# The electron affinity, minimum direct gap and ionisation energy of films with (11-20) faces

Here I collect 7 films with (11-20) faces together with their electron affinity, minimum direct gap and ionisation energy. All values come from my own revPBE calculations in GPAW. These values rest on structures that had already been relaxed, using LDA rather than the present method.

```
crystal           crystal structure    film  electron affinity (eV)  minimum direct gap (eV)  ionisation energy (eV)
Si3GeSnC3(11-20)               P3m1   6.7 Å                     4.0                      0.6                   4.355
ZnCdSe2(11-20)                  R3m   6.1 Å                     3.6                      1.9                   5.492
CdHgSeS(11-20)                 P3m1   6.3 Å                     3.9                      1.7                   5.609
BeGeAs2(11-20)                  R3m   3.8 Å                     4.1                      1.4                   5.125
LiTaO3(11-20)                   R3c  10.2 Å                     3.4                      3.4                   6.769
AlGaPN(11-20)                  P3m1   8.6 Å                     3.5                      1.4                   4.814
Al2BiAs(11-20)                  R3m   8.4 Å                     3.9                      1.1                   4.609
```

On the whole, crystals with a larger minimum direct gap also have a higher ionisation energy, though the rule is not strict. Compare ZnCdSe2(11-20) and CdHgSeS(11-20). The minimum direct gap is 1.9 eV for ZnCdSe2(11-20) and 1.7 eV for CdHgSeS(11-20), the ionisation energy 5.492 eV and 5.609 eV. Here the crystal with the larger minimum direct gap has the lower ionisation energy, contrary to the trend. Of the crystals in the table, LiTaO3(11-20) has the largest minimum direct gap (3.4 eV) and Si3GeSnC3(11-20) the smallest (0.6 eV).